We calculate the density, lattice parameter a and band gap of 9 crystals of space group R-3 that contain selenium with r2SCAN+rVV10, using VASP 6.6.1, and collect the results in the table below. The mean atomic mass is fixed by the formula and needs no calculation.

| crystal | density (g/cm³) | a (Å) | band gap (eV) | mean atomic mass (u) |
|---|---|---|---|---|
| MgPSe3 | 4.1 | 6.39 | 2.44 | 58.44 |
| MgAsSe3 | 4.5 | 6.50 | 1.74 | 67.23 |
| AgBiP2Se6 | 5.5 | 6.67 | 1.63 | 85.26 |
| NiPSe3 | 5.1 | 6.14 | 1.23 | 65.32 |
| CrSiSe3 | 4.8 | 6.25 | 1.13 | 63.40 |
| FePSe3 | 5.4 | 6.08 | 0.56 | 64.75 |
| NaMo6Se8 | 6.5 | 9.59 | 0.00 | 82.03 |
| CoPSe3 | 5.4 | 6.16 | 0.00 | 65.36 |
| AlPSe3 | 4.4 | 6.38 | 0.00 | 58.97 |

A higher mean atomic mass largely goes together with a higher density, though not for every pair of crystals. Compared with FePSe3, MgAsSe3 has a higher mean atomic mass (67.23 u against 64.75 u) but a lower density (4.5 g/cm³ against 5.4 g/cm³), contrary to the trend. MgAsSe3 is less dense than FePSe3 despite its heavier atoms. The reason lies in the volume per atom, 24.8 Å³ for MgAsSe3 against 20.0 Å³ for FePSe3, which more than offsets the extra mass because density equals mean atomic mass over volume per atom. Of all crystals listed, NaMo6Se8 shows the highest density, at 6.5 g/cm³, while MgPSe3 shows the lowest, at 4.1 g/cm³.